## Table of density of states near the Fermi level, lattice parameter c and mean nearest-neighbour distance: crystals of space group P4/nmm that contain copper

The table below lists the density of states near the Fermi level, lattice parameter c and mean nearest-neighbour distance of 7 crystals of space group P4/nmm that contain copper, which I calculated with AM05 in SIESTA 5.4.2.

| crystal | DOS within 0.2 eV of the Fermi level (states/eV per atom) | c (Å) | mean nearest-neighbour distance (Å) |
|---|---|---|---|
| ZrCuSi2 | 0.40 | 8.9116 | 2.529 |
| Cu2Sn | 0.31 | 6.2342 | 2.556 |
| TiCu | 0.60 | 5.8785 | 2.562 |
| Cu2Ag | 0.31 | 6.4530 | 2.477 |
| InCu2 | 0.37 | 6.4462 | 2.560 |
| AlCu2 | 0.36 | 6.1564 | 2.467 |
| ZrCu | 0.58 | 6.3857 | 2.681 |

Of all entries, ZrCu comes out with the largest mean nearest-neighbour distance (2.681 Å). The smallest mean nearest-neighbour distance is that of AlCu2, at 2.467 Å. On the whole, the density of states near the Fermi level is higher where the mean nearest-neighbour distance is larger.

One pair that does not fit is Cu2Sn (mean nearest-neighbour distance 2.556 Å, density of states near the Fermi level 0.31 states/eV per atom) and AlCu2 (mean nearest-neighbour distance 2.467 Å, density of states near the Fermi level 0.36 states/eV per atom). The mean nearest-neighbour distance of Cu2Sn is larger, and still its density of states near the Fermi level is lower. For TiCu I get a mean nearest-neighbour distance of 2.562 Å and for InCu2 one of 2.560 Å, so nearly the same. Their densities of states near the Fermi level, 0.60 states/eV per atom and 0.37 states/eV per atom, are clearly apart.